Table of densities of states near the Fermi level, calculated with HSE06 in the unnamed code, covering 8 crystals of three elements. Geometries: taken from a prior relaxation with r2SCAN. Unlike the other columns, the mean atomic mass follows from the formula alone.

```json
[
  {"crystal": "ZrTiC2", "structure": "R-3m", "DOS within 0.2 eV of the Fermi level (states/eV per atom)": 0.10, "mean atomic mass (u)": 40.78},
  {"crystal": "Al3RhIr2", "structure": "P4/mmm", "DOS within 0.2 eV of the Fermi level (states/eV per atom)": 0.16, "mean atomic mass (u)": 94.72},
  {"crystal": "CdCoO2", "structure": "P4/nmm", "DOS within 0.2 eV of the Fermi level (states/eV per atom)": 0.19, "mean atomic mass (u)": 50.84},
  {"crystal": "ZrTiN2", "structure": "P-6m2", "DOS within 0.2 eV of the Fermi level (states/eV per atom)": 0.23, "mean atomic mass (u)": 41.78},
  {"crystal": "Ca3InO", "structure": "Pm-3m", "DOS within 0.2 eV of the Fermi level (states/eV per atom)": 0.51, "mean atomic mass (u)": 50.21},
  {"crystal": "Sr3InO", "structure": "Pm-3m", "DOS within 0.2 eV of the Fermi level (states/eV per atom)": 0.67, "mean atomic mass (u)": 78.74},
  {"crystal": "TiAl4Cu", "structure": "I4/mmm", "DOS within 0.2 eV of the Fermi level (states/eV per atom)": 0.71, "mean atomic mass (u)": 36.56},
  {"crystal": "Ba3InO", "structure": "Pm-3m", "DOS within 0.2 eV of the Fermi level (states/eV per atom)": 0.89, "mean atomic mass (u)": 108.56}
]
```

Plotted against the mean atomic mass, the density of states near the Fermi level would show no clear pattern for these entries. Range of density of states near the Fermi level: from 0.10 states/eV per atom for ZrTiC2 up to 0.89 states/eV per atom for Ba3InO. For the 3 entries that contain indium, the mean density of states near the Fermi level comes to 0.69 states/eV per atom, against 0.28 states/eV per atom for the others.